# Mean nearest-neighbour distance, band gap and density for crystals of three elements

Using VASP 6.6.1 with r2SCAN+rVV10, we calculated the mean nearest-neighbour distance, band gap and density of 8 crystals of three elements, and the results are collected in the table. Unlike the other columns, the mean atomic mass comes directly from the formula, not from calculation.

| crystal | mean atomic mass (u) | mean nearest-neighbour distance (Å) | band gap (eV) | density (g/cm³) |
|---|---|---|---|---|
| WMoC (Pca2_1) | 97 | 2.10 | 0.000 | 13.1 |
| In2BrN (P-6m2) | 81 | 2.48 | 0.000 | 5.2 |
| SnPbO2 (Pma2) | 89 | 2.15 | 1.783 | 8.1 |
| Ge4Te3Se (Pm) | 94 | 2.74 | 0.323 | 5.9 |
| PtReS4 (C2/m) | 85 | 2.39 | 0.000 | 7.7 |
| LiCuO2 (C2/m) | 26 | 1.90 | 0.630 | 4.7 |
| PdMoS4 (Imma) | 55 | 2.39 | 0.000 | 4.7 |
| SiSn2Pb (R3m) | 118 | 2.68 | 0.000 | 6.0 |

In general, a higher mean atomic mass goes with a higher density in this table. For Ge4Te3Se (mean atomic mass 94 u, density 5.9 g/cm³) and PtReS4 (mean atomic mass 85 u, density 7.7 g/cm³), the tendency fails: the higher mean atomic mass belongs to Ge4Te3Se, yet its density is lower. The lower density of Ge4Te3Se comes from the room its atoms take up, 26.4 Å³ per atom against 18.3 Å³ for PtReS4. Density is mean atomic mass over volume per atom, and the larger volume outweighs the heavier atoms of Ge4Te3Se. The comparison of SiSn2Pb with SnPbO2 runs against the tendency too: mean atomic mass is 118 u for SiSn2Pb and 89 u for SnPbO2, so SiSn2Pb has the higher mean atomic mass, but density is 6.0 g/cm³ for SiSn2Pb and 8.1 g/cm³ for SnPbO2, which makes it lower for SiSn2Pb. SiSn2Pb is the less dense of the two even though its atoms are heavier. They take up more room: 32.5 Å³ per atom against 18.3 Å³ for SnPbO2. Density is mean atomic mass over volume per atom, so the larger volume outweighs the extra mass.